For 14 crystals that contain scandium I calculated the densities with PBE in VASP 6.6.1. The results are in the table that follows. Mean atomic masses are taken from the formulas, not from the calculations. PBE usually gives volumes slightly larger than measured, and so densities slightly too low.

| crystal | structure | density (g/cm³) | mean atomic mass (u) |
|---|---|---|---|
| Sc3GeBi6 | Fm-3m | 7.26 | 146 |
| ScSn3Se | Pm-3m | 4.63 | 96 |
| ScTaN | P-3m1 | 9.35 | 80 |
| ScGa3Te | P-6m2 | 5.21 | 76 |
| ScB2Sb3 | P6/mmm | 5.97 | 72 |
| Sc2BeSb2 | I4/mmm | 4.56 | 68 |
| Sc3TeBr | Pm-3m | 4.53 | 68 |
| Sc3Ge5 | Im-3m | 5.44 | 62 |
| Sc2GaN2 | P-6m2 | 4.44 | 38 |
| LiSc3 | Cu3Au type | 2.52 | 35 |
| ScSi4O | P6/mmm | 3.10 | 29 |
| ScAlN2 | Cm | 3.44 | 25 |
| Li2ScS2 | R-3m | 2.51 | 25 |
| ScH | rock salt | 3.26 | 23 |

Mean atomic mass and density broadly move together. Most crystals with a higher mean atomic mass also have a higher density. One exception is ScSn3Se: its mean atomic mass is higher than that of ScB2Sb3 (96 u against 72 u), yet its density is lower (4.63 g/cm³ against 5.97 g/cm³). ScSn3Se is the less dense of the two even though its atoms are heavier. The reason is its volume per atom, which is 34.4 Å³ for ScSn3Se and 20.0 Å³ for ScB2Sb3. Of all entries, ScTaN shows the highest density (9.35 g/cm³), while Li2ScS2 shows the lowest density (2.51 g/cm³).